In the table below, 6 crystals that contain cadmium are listed together with their effective electron mass and minimum direct gap, which were calculated with GLLB-SC using GPAW. Relaxation of the crystal structures had been carried out with r2SCAN+D3(BJ) in advance. It should be noted that the mean atomic mass is taken from the formula rather than from the calculations.

```
crystal           electron mass (mₑ)  mean atomic mass (u)  minimum direct gap (eV)
ZnCd2Cl6 (P-3m1)               0.428                  55.9                    6.117
CdH2O2 (P-3m1)                 0.386                  29.3                    4.199
MgCd2Cl6 (P-31m)               0.473                  51.3                    6.422
CdPbTe2 (R3m)                  0.307                 143.7                    1.313
CdCl2 (R-3m)                   0.435                  61.1                    6.157
Zn3CdCl8 (R-3m)                0.428                  49.3                    6.510
```

The smallest effective electron mass is obtained for CdPbTe2, with 0.307 mₑ, and the largest for MgCd2Cl6, with 0.473 mₑ. For most entries, a larger minimum direct gap is accompanied by a larger effective electron mass. Zn3CdCl8 and CdCl2 run against this tendency. Although Zn3CdCl8 has the larger minimum direct gap (6.510 eV, compared with 6.157 eV for CdCl2), its effective electron mass of 0.428 mₑ is smaller than the 0.435 mₑ of CdCl2.